### A table of crystals that contain niobium and their volume per atom and density

This table collects 14 crystals that contain niobium together with their volume per atom and density. The values come from calculations with PBE, run in VASP.

| crystal | volume per atom (Å³) | density (g/cm³) |
|---|---|---|
| ZrNbB4 (Pmmm) | 9.753 | 6.45 |
| ZrNb2H4 (I4_1/a) | 9.837 | 6.78 |
| Mg2NbAlO6 (R3) | 10.456 | 4.20 |
| Hf3Ti2NbN6 (Amm2) | 10.899 | 10.26 |
| Nb4WC2N3 (P-6m2) | 10.961 | 9.42 |
| Ti2NbMoO8 (Pm) | 11.222 | 5.09 |
| TaNbC2 (Pmmn) | 11.253 | 10.99 |
| Nb2CO (P-6m2) | 11.370 | 7.81 |
| TaNb2C3 (Immm) | 11.372 | 9.80 |
| Hf2TaNbC2N2 (R3m) | 11.547 | 12.27 |
| ZrHfNbN3 (I4mm) | 11.568 | 9.68 |
| TaNb3O8 (Cmmm) | 11.984 | 6.79 |
| Nb2SiN (P4/mmm) | 14.009 | 6.75 |
| NbBiSe4 (Cm) | 28.300 | 6.04 |

Knowing the volume per atom of a crystal here does not tell you much about its density. Here is the formula we use. Take the mean atomic mass in u, divide it by the volume per atom in Å³, and multiply by 1.6605 to get g/cm³. Ti2NbMoO8 and TaNb2C3 have nearly the same volume per atom (11.222 Å³ and 11.372 Å³), but clearly different values of the density: 5.09 g/cm³ and 9.80 g/cm³.